Table of net spin moment per atom and degree of spin polarisation near the Fermi level for crystals that contain vanadium

Below are 10 crystals that contain vanadium, each with its net spin moment per atom and degree of spin polarisation near the Fermi level as calculated with RPBE in SIESTA 5.4.2. The crystal structures were relaxed beforehand with PBE, a different method from the one used here.

```
crystal	structure	net moment per atom (μB)	degree of spin polarisation (%)
VCrO3	R-3	0.20	100
VO2	I4_1/amd	0.33	100
VPtSi	half-Heusler	0.33	100
BaSrV2S6	P-6m2	0.15	79
VCo2Si	Heusler	0.74	73
VCo3N	Pm-3m	0.97	36
Nb3V2N5	C2/m	0.21	30
VMoN2	P4/mmm	0.17	16
ZrTi3VN5	I4mm	0.10	16
VFeNi3Pt3	P-4m2	0.73	9
```

The net spin moment per atom and the degree of spin polarisation near the Fermi level vary here without any clear connection. VCo2Si and VFeNi3Pt3 have nearly the same net spin moment per atom, 0.74 μB and 0.73 μB, but clearly different degrees of spin polarisation near the Fermi level: 73 % against 9 %.

Some of these crystals exist only on paper, and calculations like these do not tell whether all of them can be made.